**Calculated formation energy and density of states near the Fermi level for crystals that contain rhenium**

For 8 crystals that contain rhenium, I calculated formation energy and density of states near the Fermi level with PBEsol in ABINIT, and the table collects them.

```
crystal          formation energy (eV/atom)  DOS within 0.2 eV of the Fermi level (states/eV per atom)
Cd2ReC2 (Imm2)                        1.077                                                        0.4
VRe (CsCl type)                      −0.358                                                        0.5
AgRe2 (Fmmm)                          0.472                                                        0.6
ReW (CsCl type)                       0.103                                                        0.9
ReMo2 (Fmmm)                          0.074                                                        0.9
Re2W (Fmmm)                           0.203                                                        0.9
NbRe3 (Cmmm)                          0.108                                                        1.0
Re7Mo3 (P3m1)                         0.143                                                        1.0
```

For VRe the formation energy is −0.358 eV/atom, the lowest in the set, whereas Cd2ReC2 reaches 1.077 eV/atom, the highest. In this table, formation energy and density of states near the Fermi level don't appear to be related in any clear way.